### Results for crystals that contain cobalt: formation energy, density and mean nearest-neighbour distance

For 11 crystals that contain cobalt, the table gives the formation energy, density and mean nearest-neighbour distance. These are calculated values, obtained with PBEsol in VASP 6.6.1.

```
crystal                formation energy (eV/atom)  density (g/cm³)  mean nearest-neighbour distance (Å)
Co3Ni3W2 (Amm2)                             -0.11            13.24                               2.4787
Co2Cu3IrWMo (Pm)                             0.13            13.01                               2.4870
CoPt4Ru2Si2Ge2 (P3m1)                       -0.27            12.64                               2.4686
Nb2Co3Ir3 (P-4m2)                           -0.42            14.77                               2.6283
ScMnCoMo (P4mm)                             -0.04             7.64                               2.5620
AlIn2Fe3Co6 (Immm)                          -0.07             8.82                               2.4520
Co3Pd (P-3m1)                                0.09            10.14                               2.4741
Co2PdRu2Si10 (R3m)                          -0.43             5.59                               2.3486
MnFe6Co (Pmm2)                              -0.02             9.46                               2.3772
AlCo4Mo (F-43m)                             -0.11             8.68                               2.4208
NaLiCo2O4 (Pmm2)                            -1.36             4.66                               1.9326
```

The mean nearest-neighbour distance and the density tend to move in the same direction here, so crystals with a larger mean nearest-neighbour distance generally have a higher density. The trend does not hold for ScMnCoMo and CoPt4Ru2Si2Ge2. With 2.5620 Å against 2.4686 Å, ScMnCoMo has the larger mean nearest-neighbour distance, and still its density, at 7.64 g/cm³, is lower than that of CoPt4Ru2Si2Ge2, at 12.64 g/cm³. The crystals Co3Ni3W2 and AlIn2Fe3Co6 have nearly the same mean nearest-neighbour distance, 2.4787 Å and 2.4520 Å, but clearly different values of density, 13.24 g/cm³ and 8.82 g/cm³. Calculations of this kind do not show whether all of these crystals can be made. Some of them exist only on paper.